Crystals of four elements: density, maximum zone-centre phonon frequency without LO shift and elastic constant C33

Below are the density, maximum zone-centre phonon frequency without LO shift and elastic constant C33 of 8 crystals of four elements. They were calculated with PET-OMAD-S. The program was UPET. Mean atomic mass comes directly from the formula. The calculations do not produce it.

```
crystal,density (g/cm³),"max. phonon at Γ, no LO shift (cm⁻¹)",C33 (GPa),mean atomic mass (u)
Sr2ScTaO6 (P4/mmm),6.279,786,296.2,49.71
Hf2NbCN2 (P3m1),11.943,647,429.3,81.65
ZrHfAlN3 (I4mm),8.736,645,465.4,56.45
Sc2CuGeN4 (P-6m2),4.875,614,183.9,35.26
MgAl2Se2S2 (I4_1md),3.511,394,91.7,42.90
AlGaHgTe4 (I-4),6.085,326,47.8,115.38
CdGeAsP (R3m),4.995,294,109.4,72.73
Pb4Te2SeS (R3m),7.972,225,28.8,149.38
```

Crystals with a higher elastic constant C33 mostly have a higher maximum zone-centre phonon frequency without LO shift as well. Compare ZrHfAlN3 with Sr2ScTaO6. The elastic constant C33 is higher for ZrHfAlN3 (465.4 GPa against 296.2 GPa). The maximum zone-centre phonon frequency without LO shift is lower for ZrHfAlN3 (645 cm⁻¹ against 786 cm⁻¹). This runs against the tendency. No crystal in the table has an elastic constant C33 above that of ZrHfAlN3, which is 465.4 GPa. None has an elastic constant C33 below that of Pb4Te2SeS, which is 28.8 GPa. 3 crystals in the table contain nitrogen. Their mean elastic constant C33 is 359.5 GPa. The mean for the other crystals is 114.8 GPa.